The calculations covered 8 bromine-doped crystals that contain silicon. They were done in the unnamed plane-wave code with r2SCAN. The table records the change in volume per atom and distance to the site's neighbours for each.

| crystal | crystal structure | defect | change in volume (%) | mean distance to neighbours (Å) |
|---|---|---|---|---|
| In2Si2O7 | C2/m | Br-doped, cell of 44 atoms | 4.463 | 2.2526 |
| CdCu2SiTe4 | I-42m | Br-doped, cell of 32 atoms | 0.580 | 2.7566 |
| Ag2HgSiSe2S2 | C2 | Br-doped, cell of 32 atoms | 3.429 | 2.3064 |
| CdCuAgSiS4 | I-4 | Br-doped, cell of 32 atoms | 2.846 | 2.8413 |
| Cu2HgSiTe4 | I-42m | Br-doped, cell of 32 atoms | 1.963 | 3.0849 |
| WSi2 | P6_222 | Br-doped, cell of 27 atoms | 2.904 | 2.7293 |
| SiO2 | C2/c | Br-doped, cell of 36 atoms | 11.790 | 2.5746 |
| Si | diamond | Br-doped, cell of 54 atoms | 0.800 | 2.6957 |

Of all the crystals, Br-doped SiO2 reached the largest change in volume per atom: 11.790 %. Br-doped CdCu2SiTe4 had the smallest change in volume per atom: 0.580 %. A larger change in volume per atom generally went with a smaller distance to the site's neighbours. This was a tendency, not a strict rule. The tendency failed for Br-doped CdCuAgSiS4 and Br-doped Si. Br-doped CdCuAgSiS4 had a larger change in volume per atom (2.846 % against 0.800 %). But its distance to the site's neighbours of 2.8413 Å was larger than the 2.6957 Å of Br-doped Si.